We calculate the density and lattice parameter a of 20 crystals with the spinel structure with CHGNet 0.3.0, using the chgnet package, and collect the results in the table below. The formula alone fixes the mean atomic mass, so this column does not come from the calculations.

| crystal | density (g/cm³) | a (Å) | mean atomic mass (u) |
|---|---|---|---|
| MnAl2O4 | 4.01 | 8.3021 | 25 |
| Al2CoO4 | 4.28 | 8.1866 | 25 |
| MgTi2O4 | 3.95 | 8.5233 | 26 |
| MgCr2O4 | 4.18 | 8.4884 | 27 |
| AlFe2O4 | 4.59 | 8.3728 | 29 |
| Na2MoO4 | 3.46 | 9.2459 | 29 |
| MgGa2O4 | 5.01 | 8.4545 | 33 |
| ZnNi2O4 | 5.68 | 8.3277 | 35 |
| GeFe2O4 | 5.33 | 8.5233 | 35 |
| GeNi2O4 | 5.83 | 8.3334 | 36 |
| Ga2CuO4 | 5.92 | 8.4308 | 38 |
| Na2WO4 | 4.86 | 9.2924 | 42 |
| ZnCr2S4 | 3.92 | 10.0263 | 43 |
| FeNi2S4 | 4.86 | 9.3778 | 43 |
| Co2CuS4 | 4.81 | 9.4940 | 44 |
| ZnIn2O4 | 6.46 | 9.0393 | 51 |
| In2CdO4 | 6.65 | 9.3248 | 58 |
| Cr2HgS4 | 5.21 | 10.3358 | 62 |
| CuRh2Se4 | 6.91 | 10.4000 | 84 |
| Mn2ZnTe4 | 5.86 | 11.5845 | 98 |

Mn2ZnTe4 has the largest lattice parameter a in the table, 11.5845 Å, and Al2CoO4 has the smallest, 8.1866 Å. You can see a tendency for the lattice parameter a to be larger where the mean atomic mass is higher. ZnNi2O4 and MgTi2O4 go against the tendency. The mean atomic mass of ZnNi2O4 is higher (35 u, compared with 26 u), and still its lattice parameter a is smaller: 8.3277 Å compared with 8.5233 Å.